### Computed values of band gap and mean nearest-neighbour distance for crystals of space group C2/m that contain oxygen

The band gap and mean nearest-neighbour distance of 6 crystals of space group C2/m that contain oxygen were obtained from BLYP calculations run in SIESTA, and the results are tabulated here. No calculation was needed for the mean atomic mass, which followed from the formula.

| crystal | mean atomic mass (u) | band gap (eV) | mean nearest-neighbour distance (Å) |
|---|---|---|---|
| IrRu3O8 | 51.95 | 0.0 | 1.9848 |
| V2CuO6 | 29.05 | 0.5 | 1.7604 |
| Ga4GeO8 | 36.89 | 1.5 | 1.9052 |
| Nb2O5 | 37.97 | 2.0 | 1.8863 |
| V2CdO6 | 34.48 | 2.4 | 1.7995 |
| CaV2O6 | 26.44 | 2.6 | 1.8070 |

Crystals with a larger mean nearest-neighbour distance mostly had a higher mean atomic mass as well. The tendency did not hold for Ga4GeO8 and Nb2O5. Ga4GeO8 had a mean nearest-neighbour distance of 1.9052 Å and a mean atomic mass of 36.89 u, while Nb2O5 had 1.8863 Å and 37.97 u, so the larger mean nearest-neighbour distance came with the lower mean atomic mass. The calculated mean nearest-neighbour distance was largest for IrRu3O8 (1.9848 Å) and smallest for V2CuO6 (1.7604 Å).